Calculations with optB86b-vdW in VASP provide the density, formation energy and mean nearest-neighbour distance of 16 crystals of space group R-3m, which are set out in the table below.

| crystal | density (g/cm³) | formation energy (eV/atom) | mean nearest-neighbour distance (Å) |
|---|---|---|---|
| Zr3TiS8 | 3.64 | -1.65 | 2.497 |
| ZrSiO4 | 5.33 | -2.65 | 1.956 |
| Ti4Cr2AlSn | 5.95 | -0.17 | 2.652 |
| ScInN2 | 6.46 | -0.98 | 2.274 |
| YZrN2 | 6.62 | -2.01 | 2.326 |
| Ni4SiGe | 7.23 | -0.28 | 2.295 |
| GeBi2Te4 | 7.32 | -0.20 | 3.050 |
| LaZrN2 | 7.40 | -1.79 | 2.372 |
| ZrHfO4 | 8.50 | -3.70 | 2.188 |
| GaPb | 8.89 | 0.10 | 3.223 |
| LuZrN2 | 9.78 | -2.04 | 2.306 |
| Hf2GaC | 11.35 | -0.81 | 2.426 |
| Nb2W3 | 14.76 | -0.06 | 2.754 |
| W3Mo2 | 15.70 | 0.00 | 2.732 |
| Ta2W3 | 18.32 | -0.11 | 2.750 |
| Re2W3 | 19.86 | 0.07 | 2.685 |

In most cases, a crystal whose mean nearest-neighbour distance is larger than that of another also has the higher formation energy of the two, though some pairs depart from this pattern. An exception can be seen in GeBi2Te4 compared with Re2W3, since GeBi2Te4 has a larger mean nearest-neighbour distance (3.050 Å as opposed to 2.685 Å) but a lower formation energy (-0.20 eV/atom as opposed to 0.07 eV/atom). A further exception is found for Zr3TiS8 and Ni4SiGe. Of the two, Zr3TiS8 has the larger mean nearest-neighbour distance (2.497 Å against 2.295 Å), yet its formation energy of -1.65 eV/atom is lower than the -0.28 eV/atom of Ni4SiGe. Of all the crystals listed, GaPb shows the highest formation energy (0.10 eV/atom), while the lowest formation energy belongs to ZrHfO4 (-3.70 eV/atom). The mean formation energy is -2.31 eV/atom among the 6 crystals that contain zirconium and -0.24 eV/atom among those that do not. Ni4SiGe and LuZrN2 share almost the same mean nearest-neighbour distance (2.295 Å as against 2.306 Å), and yet the formation energy of Ni4SiGe, -0.28 eV/atom, stands clearly apart from the -2.04 eV/atom of LuZrN2.